## Computed minimum direct gap, ionisation energy and electron affinity of selected films that contain silicon

For each of 11 films that contain silicon, the table records the minimum direct gap, ionisation energy and electron affinity as calculated with HSE06@PBE in GPAW. All structures used here had first been relaxed with LDA.

```
crystal        crystal structure                   film  minimum direct gap (eV)  ionisation energy (eV)  electron affinity (eV)
SiO2(001)                      –  9 Å, O at the surface                      5.7                   9.265                    3.62
Si2N2O(010)               Cmc2_1                  5.5 Å                      4.2                   7.233                    3.16
SnSiO4(100)              P-42_1m                  8.9 Å                      3.8                   8.971                    5.18
SiGe4(100)                  C2/m       17.1 Å, H-capped                      1.5                   4.731                    3.40
Si2Ge3Sn(010)               Imm2       12.0 Å, H-capped                      1.2                   4.457                    3.27
Si3N4(0001)                    –  7 Å, N at the surface                      3.3                   6.615                    3.32
SiGe(001)                   Pmma       16.5 Å, H-capped                      1.4                   4.883                    3.51
ZnSiN2(11-20)                R3m                  4.5 Å                      2.7                   6.507                    4.15
SiGe3(10-10)              P6_3mc       10.2 Å, H-capped                      1.5                   4.757                    3.29
LiSi2N3(110)              Cmc2_1                 13.7 Å                      5.3                   6.443                    1.35
SiSn(0001)                  R-3m        6.9 Å, H-capped                      1.4                   4.969                    3.61
```

As a rule, though not without exceptions, the crystals whose ionisation energy is higher also have the larger minimum direct gap. Compared with LiSi2N3(110), SnSiO4(100) has the higher ionisation energy (8.971 eV against 6.443 eV) and yet the smaller minimum direct gap (3.8 eV against 5.3 eV). Among the entries, 4 crystals contain germanium. Their mean minimum direct gap is 1.4 eV, while that of the others is 3.8 eV.